Electron affinity, ionisation energy and surface energy of films with (110) faces

This covers 9 films with (110) faces. For each one the table gives electron affinity, ionisation energy and surface energy, calculated with PBEsol in CP2K 2026.2.

```
crystal,crystal structure,film,electron affinity (eV),ionisation energy (eV),surface energy (J/m²)
InN(110),zinc blende,14.1 Å,4.90,5.2,1.46
NbCoO4(110),C2/m,10.8 Å,5.57,5.7,1.01
TiSnS4(110),Imma,5.1 Å,5.58,6.1,0.37
SrF2(110),fluorite,4.1 Å,1.04,7.1,0.55
Li3Sb(110),Fm-3m,6.9 Å,3.75,4.4,0.73
TiNiSi(110),half-Heusler,7.8 Å,4.03,4.1,2.67
CsRbCl2(110),P4/mmm,10.1 Å,1.18,5.8,0.10
ZnMoO4(110),P2/c,7.2 Å,5.78,8.1,0.68
Y2ScInN4(110),P4mm,7.1 Å,2.54,3.6,1.01
```

Crystals with a higher surface energy mostly have a lower ionisation energy. It's a tendency, not a rule. The trend breaks for ZnMoO4(110) and CsRbCl2(110). Their surface energies are 0.68 J/m² and 0.10 J/m², their ionisation energies 8.1 eV and 5.8 eV. So ZnMoO4(110) has the higher surface energy but a higher ionisation energy.